# Formation energy and volume per atom of crystals of space group P-6m2

Using PET-OMat-S as implemented in UPET, we computed the formation energy and volume per atom of 12 crystals of space group P-6m2, and the table shows them side by side. No calculation is behind the mean atomic mass. The formula of each crystal determines it.

```
crystal     formation energy (eV/atom)  mean atomic mass (u)  volume per atom (Å³)
TaNb2P3                          -0.97                 76.61                  16.1
TaInS2                           -0.88                 89.97                  21.4
Ti6AlSiC4                        -0.84                 32.53                  12.4
Co2Ni2SiGe                       -0.30                 55.99                  11.3
Al6CuPt                          -0.25                 52.56                  16.2
TaCo6Mo                          -0.16                 78.81                  11.7
AgAu2Sn                          -0.06                155.13                  22.5
Ru9Re                            -0.01                109.58                  13.9
Al5Co3Ni2                         0.05                 42.91                  13.3
In2Bi3Sb                          0.09                163.06                  31.5
Mn6GaBi                           0.22                 76.04                  13.7
MgTaHg6                           0.25                176.10                  21.6
```

Of all the crystals listed, In2Bi3Sb has the largest volume per atom (31.5 Å³) and Co2Ni2SiGe the smallest volume per atom (11.3 Å³). Where the volume per atom is larger, the mean atomic mass is usually higher too.

Al6CuPt and TaCo6Mo do not fit the pattern. The volume per atom of Al6CuPt, 16.2 Å³, is larger than that of TaCo6Mo, 11.7 Å³, but its mean atomic mass is lower: 52.56 u versus 78.81 u. A close match in volume per atom does not guarantee one in mean atomic mass. TaInS2 (21.4 Å³) and MgTaHg6 (21.6 Å³) show this, with mean atomic masses of 89.97 u and 176.10 u.